## Debye temperature, entropy at 298 K and Grüneisen parameter of crystals of space group I-4m2 that contain oxygen

Calculated values (PET-OMAD-S, UPET) of the Debye temperature, entropy at 298 K and Grüneisen parameter for 10 crystals of space group I-4m2 that contain oxygen follow. The mean atomic mass column follows directly from each formula.

```
crystal    elastic Debye temperature (K)  entropy at 298 K (J/(K·mol of atoms))  mean atomic mass (u)  Grüneisen parameter at 300 K
ZrHfSi2O8                          634.7                                     15                 37.82                         0.680
YScP2O8                            624.1                                     15                 26.98                         0.975
LuScP2O8                           572.9                                     16                 34.16                         1.720
LuYP2O8                            531.6                                     17                 37.82                         0.725
Y2AsPO8                            515.2                                     18                 34.31                         0.795
LuYV2O8                            441.3                                     21                 41.15                         0.731
LaYV2O8                            430.3                                     21                 38.14                         0.416
Lu2VAsO8                           406.0                                     22                 50.32                         0.006
Zn2CdO3                            308.4                                     25                 48.53                         0.477
BaSrCu4O4                          274.3                                     32                 54.31                         1.592
```

Debye temperature ranges from 274.3 K for BaSrCu4O4 to 634.7 K for ZrHfSi2O8. Debye temperature and entropy at 298 K tend to move in opposite directions in this table. The mean Debye temperature is 561.0 K among the 4 crystals that contain phosphorus and 415.8 K among the rest.